Calculated density, lattice parameter a and formation energy for crystals of space group Fm-3m that contain iodine

This table covers 8 crystals of space group Fm-3m that contain iodine. Its columns hold the density, lattice parameter a and formation energy, which we obtain from PET-MAD-S 1.6 calculations in UPET 0.3.1. The formula gives the mean atomic mass directly, independent of the calculations.

| crystal | density (g/cm³) | a (Å) | mean atomic mass (u) | formation energy (eV/atom) |
|---|---|---|---|---|
| Cs2ScInI6 | 4.24 | 12.2945 | 118.7 | -1.558 |
| Rb2SnI6 | 4.47 | 11.6012 | 116.8 | -1.174 |
| Li6MgI8 | 4.17 | 11.9839 | 72.1 | -1.485 |
| Cs2CdPbI6 | 4.82 | 12.2876 | 134.7 | -1.302 |
| Cs2AlCuI6 | 4.98 | 11.4265 | 111.8 | -1.145 |
| Cs2AgBiI6 | 5.05 | 12.0923 | 134.4 | -1.163 |
| Cs2SnI6 | 4.71 | 11.7382 | 127.3 | -1.240 |
| K2AgWI6 | 4.96 | 11.4872 | 113.1 | -0.677 |

Of all entries, K2AgWI6 shows the highest formation energy (-0.677 eV/atom), while Cs2ScInI6 shows the lowest formation energy (-1.558 eV/atom). The lattice parameter a and the formation energy mostly move in opposite directions in this table. Cs2AgBiI6 and Cs2SnI6 break the tendency. The lattice parameter a is larger for Cs2AgBiI6 (12.0923 Å, against 11.7382 Å), while the formation energy is higher for Cs2AgBiI6 (-1.163 eV/atom, against -1.240 eV/atom).